Listed below are 8 crystals of space group R32, each with its formation energy, maximum zone-centre phonon frequency without LO shift, volume per atom and minimum optical phonon frequency as calculated with PBEsol in the unnamed code.

| crystal | formation energy (eV/atom) | max. phonon at Γ, no LO shift (cm⁻¹) | volume per atom (Å³) | min. optical phonon at Γ (cm⁻¹) |
|---|---|---|---|---|
| Ta3Al2W3 | -0.112 | 322.79 | 16.072 | 70 |
| Nb3Al2W3 | -0.124 | 322.97 | 16.045 | 77 |
| Al3S2 | -0.105 | 341.02 | 24.033 | 97 |
| SrSc2SnO6 | -2.772 | 725.75 | 12.729 | -184 |
| LaScIn2O6 | -2.421 | 632.64 | 13.238 | -234 |
| CrBiO3 | -1.427 | 597.13 | 12.642 | 80 |
| ScInO3 | -2.593 | 610.69 | 12.162 | 156 |
| Cu5Sn | 0.013 | 236.10 | 12.955 | 80 |

At the top of the range in formation energy stands Cu5Sn with 0.013 eV/atom, while SrSc2SnO6, with -2.772 eV/atom, sits at the bottom. A higher formation energy is, for the most part, accompanied by a lower maximum zone-centre phonon frequency without LO shift. For Al3S2, the formation energy of -0.105 eV/atom exceeds the -0.112 eV/atom of Ta3Al2W3, yet its maximum zone-centre phonon frequency without LO shift is higher, 341.02 cm⁻¹ against 322.79 cm⁻¹, contrary to the trend. Among the 3 crystals that contain scandium, the mean formation energy is -2.595 eV/atom, compared with -0.351 eV/atom for the remaining ones.

In the table of phonon frequencies, negative entries stand for imaginary frequencies, and an imaginary frequency indicates that the structure is not stable in this form.